Computed ionisation energy, mean nearest-neighbour distance and minimum direct gap across films with (110) faces

For 12 films with (110) faces, we calculated the ionisation energy, mean nearest-neighbour distance and minimum direct gap with PBEsol as implemented in the unnamed plane-wave code.

```
crystal       crystal structure                    film  ionisation energy (eV)  mean nearest-neighbour distance (Å)  minimum direct gap (eV)
TlBi(110)           zinc blende                   4.8 Å                   4.262                                2.939                     0.74
GaAlN2(110)              P4/mmm                   8.3 Å                   4.403                                2.042                     1.75
GaCuSe2(110)              I-42d                  13.8 Å                   5.072                                2.368                     0.82
HfSiO4(110)            I4_1/amd                   4.7 Å                   7.858                                1.727                     4.02
SiS2(110)                 I-42d                   9.7 Å                   6.712                                2.085                     2.40
MgZn4O5(110)             I4/mmm                   4.3 Å                   5.040                                2.108                     1.69
AlN(110)            zinc blende                  12.4 Å                   5.723                                1.859                     2.89
Al3P2N(110)                   –  12 Å, N at the surface                   4.829                                2.139                     0.55
ZrTiO4(110)                C2/m                  11.0 Å                   7.103                                1.878                     3.33
WSiO4(110)               I4_1md                   8.7 Å                   4.757                                1.738                     0.34
LaTaO4(110)              Cmc2_1                  11.4 Å                   5.763                                1.985                     3.98
AgGaS2(110)               I-42d                   6.0 Å                   6.024                                2.281                     1.80
```

The minimum direct gap is largest for HfSiO4(110) and smallest for WSiO4(110). There is a tendency for the ionisation energy to be higher where the minimum direct gap is larger. The tendency does not hold for TlBi(110) and WSiO4(110). Although TlBi(110) has a larger minimum direct gap, 0.74 eV compared with 0.34 eV, its ionisation energy of 4.262 eV is lower than the 4.757 eV of WSiO4(110). HfSiO4(110) and LaTaO4(110) have nearly the same minimum direct gap, 4.02 eV and 3.98 eV, but their ionisation energy differs clearly, 7.858 eV against 5.763 eV.